Below are calculated values of the maximum gap near the Fermi level and substitution energy for 9 point defects in crystals that contain carbon, obtained with PBEsol in ABINIT.

```
crystal   crystal structure                                                            defect  max. gap near the Fermi level (eV)  substitution energy (eV)
Si8Ge3C5                P-4                                        As-doped, cell of 32 atoms                                 0.2                    −0.213
SiSnC2                 P3m1                                        Al-doped, cell of 36 atoms                                 0.9                     0.812
TiSiC2                 P3m1                                        Al-doped, cell of 36 atoms                                 1.1                     1.498
Si4SnC5                P3m1                                        Ga-doped, cell of 30 atoms                                 1.2                     2.003
SiC             zinc blende                                         P-doped, cell of 32 atoms                                 1.2                     1.312
Si5PbC6                  Cm                                        Ge-doped, cell of 24 atoms                                 0.7                     1.068
C                  I4_1/amd  B-doped, −1% biaxial strain in the (001) plane, cell of 32 atoms                                 3.7                     1.216
SiSn3C4               P-43m                                         P-doped, cell of 32 atoms                                 1.2                     0.473
SiCO4                C222_1                                        Ga-doped, cell of 24 atoms                                 5.8                     0.286
```

Ga-doped SiCO4 stands out with the largest maximum gap near the Fermi level, 5.8 eV, whereas the smallest value, 0.2 eV, is found for As-doped Si8Ge3C5. No consistent trend links the substitution energy to the maximum gap near the Fermi level in these data. All defects are taken as neutral, with energies referred to atoms exchanged with the pure elements.